Mean nearest-neighbour distance, formation energy, Young's modulus and Debye temperature across crystals of space group Cm

The table lists the mean nearest-neighbour distance, formation energy, Young's modulus and Debye temperature of 15 crystals of space group Cm, which we calculate with r2SCAN in the unnamed plane-wave code.

```
crystal,mean nearest-neighbour distance (Å),formation energy (eV/atom),Young's modulus (GPa),elastic Debye temperature (K)
In3Ag3Te5Se,2.89,-0.289,54.8,189
GeSn2Te3Se,2.85,-0.172,40.1,170
AlGa2Cd3Bi3Te3,2.74,-0.272,50.1,181
Hg4Se3S,2.63,-0.240,36.9,144
V2Mo2Si7Ge,2.57,-0.378,376.4,721
FeCoNi4Pt3,2.54,-0.164,244.5,372
Al5Ga3Sb4As4,2.53,-0.198,86.7,310
AlGaInP3,2.39,-0.524,117.3,412
Si7Ge4Sn,2.39,0.051,141.7,460
Si7Ge4C,2.24,0.187,161.4,528
Al2B4Sb2As3P,2.18,-0.009,179.5,506
AlB2SbAsP,2.15,-0.013,182.5,528
ScInN2,2.12,-1.002,130.3,414
ZrHf2SnO8,2.05,-3.246,129.7,365
AlGaInN3,1.94,-0.751,241.5,585
```

Of all crystals listed, V2Mo2Si7Ge shows the highest Young's modulus, at 376.4 GPa, while Hg4Se3S shows the lowest, at 36.9 GPa. Crystals with a higher Debye temperature tend to have a higher Young's modulus as well, although the trend is not strict. The tendency does not hold for Si7Ge4C and FeCoNi4Pt3. With a Debye temperature of 528 K, Si7Ge4C exceeds FeCoNi4Pt3 (372 K) in this respect, but its Young's modulus of 161.4 GPa is lower than that of FeCoNi4Pt3, which is 244.5 GPa.